PBEsol calculations in VASP supply the gap between filled and empty levels and defect formation energy for the 7 point defects in crystals that contain indium of this table.

```
crystal       crystal structure                                                      defect  gap between filled and empty levels (eV)  defect formation energy (eV)
In2Ag3BiO6                 C2/m                   O vacancy (site 2 of 2), cell of 35 atoms                                     0.962                          3.34
Ga2In3As2P3                 R3m        As vacancy (next to 1 Ga and 3 In), cell of 29 atoms                                     0.000                          1.89
Y3Al2GaIn2N8                 Cm            Y-on-In antisite (site 2 of 2), cell of 32 atoms                                     1.201                         −3.95
Y2Sc2InN5                   R3m            Sc-on-Y antisite (site 2 of 2), cell of 30 atoms                                     0.532                         −0.31
In7Te10                     R32                  Te vacancy (site 5 of 5), cell of 33 atoms                                     0.619                          1.25
GaInSbP                     R3m  Ga-on-In antisite (next to 1 P and 3 Sb), cell of 32 atoms                                     0.000                         −0.42
InSb3Te6                      –           Te vacancy (site 1 of 6), sheet, cell of 19 atoms                                     0.000                          1.16
```

Sorting the table by defect formation energy leaves the gap between filled and empty levels without a clear pattern.